Calculated mean nearest-neighbour distance and maximum zone-centre phonon frequency without LO shift for crystals of space group P-3m1 that contain tin

Calculated data: mean nearest-neighbour distance and maximum zone-centre phonon frequency without LO shift of 12 crystals of space group P-3m1 that contain tin. Method: PBEsol. Program: GPAW.

| crystal | mean nearest-neighbour distance (Å) | max. phonon at Γ, no LO shift (cm⁻¹) |
|---|---|---|
| Ba2SnS3 | 3.059 | 236.16 |
| SnPb2Te2S | 3.051 | 179.44 |
| SrSn2Sb2 | 3.050 | 129.00 |
| Sn3TeSe2 | 3.003 | 152.00 |
| Sn2PbSe2S | 2.935 | 196.75 |
| Sn3SeS2 | 2.888 | 224.55 |
| Cd2SnS3 | 2.734 | 252.24 |
| CuAu3Sn4 | 2.720 | 215.13 |
| Mg2SnS3 | 2.657 | 344.28 |
| ZnNiSn2 | 2.552 | 237.51 |
| Ge3Sn | 2.503 | 273.12 |
| Si3Sn | 2.416 | 468.86 |

For mean nearest-neighbour distance, the top value is 3.059 Å, for Ba2SnS3. The bottom value is 2.416 Å, for Si3Sn. The maximum zone-centre phonon frequency without LO shift mostly runs against the mean nearest-neighbour distance. A larger mean nearest-neighbour distance tends to mean a lower maximum zone-centre phonon frequency without LO shift. An example that breaks the trend is Ba2SnS3, whose mean nearest-neighbour distance of 3.059 Å is larger than the 3.003 Å of Sn3TeSe2, but whose maximum zone-centre phonon frequency without LO shift of 236.16 cm⁻¹ is higher than the 152.00 cm⁻¹ of Sn3TeSe2.